## Results for films that contain phosphorus: band gap, ionisation energy and surface energy

The table below lists the band gap, ionisation energy and surface energy of 9 films that contain phosphorus, all calculated with PBEsol in Quantum ESPRESSO 7.5.

| crystal | crystal structure | film | band gap (eV) | ionisation energy (eV) | surface energy (J/m²) |
|---|---|---|---|---|---|
| AlGaIn2P4(010) | Cm | 8.0 Å | 1.7 | 5.524 | 0.7 |
| In5As2P3(100) | I-4m2 | 4.2 Å | 1.6 | 5.219 | 0.5 |
| In5Sb3P2(100) | Imm2 | 6.6 Å | 0.3 | 4.838 | 0.5 |
| ZnGaPS(11-20) | R3m | 5.7 Å | 1.1 | 5.703 | 0.7 |
| Al3In2P5(11-20) | R3m | 4.0 Å | 2.0 | 5.774 | 0.7 |
| GaIn2P3(010) | Imm2 | 12.1 Å | 1.1 | 5.081 | 0.7 |
| Ga2AsP(010) | Cm | 5.9 Å | 0.9 | 5.487 | 0.7 |
| AlTlAsP(11-20) | P3m1 | 8.2 Å | 1.2 | 5.338 | 0.5 |
| BPC2(110) | P222_1 | 8.6 Å | 0.3 | 5.084 | 2.1 |

As a rule, though not a strict one, the band gap increases along with the ionisation energy. One departure concerns ZnGaPS(11-20) and In5As2P3(100). With 5.703 eV, ZnGaPS(11-20) has a higher ionisation energy than In5As2P3(100) with 5.219 eV, but its band gap is smaller: 1.1 eV compared with 1.6 eV. Splitting the table, we find a mean ionisation energy of 5.545 eV for the 3 crystals that contain aluminium and of 5.235 eV for all others. Of all the entries, Al3In2P5(11-20) reaches the highest ionisation energy (5.774 eV), while In5Sb3P2(100) has the lowest ionisation energy (4.838 eV). AlGaIn2P4(010) (5.524 eV) and Ga2AsP(010) (5.487 eV) match closely in ionisation energy. Their band gap, however, is 1.7 eV and 0.9 eV, respectively.